**Calculated refractive index, volume per atom and band gap of crystals of two elements**

Calculations with PBE in the unnamed code provided the refractive index, volume per atom and band gap of 8 crystals of two elements, which are presented in the following table.

| crystal | structure | long-wavelength refractive index | volume per atom (Å³) | band gap (eV) |
|---|---|---|---|---|
| YF3 | ReO3 type | 1.4 | 20.995 | 7.201 |
| RbBr | rock salt | 1.6 | 43.204 | 4.190 |
| BaF2 | Pnma | 1.6 | 18.573 | 6.954 |
| PbBr2 | rutile | 2.2 | 39.705 | 2.584 |
| AgI | zinc blende | 2.3 | 36.397 | 1.343 |
| Ta2O5 | Cmmm | 2.3 | 14.101 | 2.220 |
| BaTe | rock salt | 2.4 | 44.072 | 1.655 |
| GeC | zinc blende | 2.8 | 12.224 | 1.651 |

In the majority of cases, the crystals of higher refractive index are those of smaller band gap. One departure from the trend concerns BaTe and AgI. With 2.4 against 2.3, BaTe has the higher refractive index, but its band gap (1.655 eV) is larger than that of AgI (1.343 eV). Of all entries, GeC has the highest refractive index and YF3 the lowest refractive index, at 2.8 and 1.4 respectively.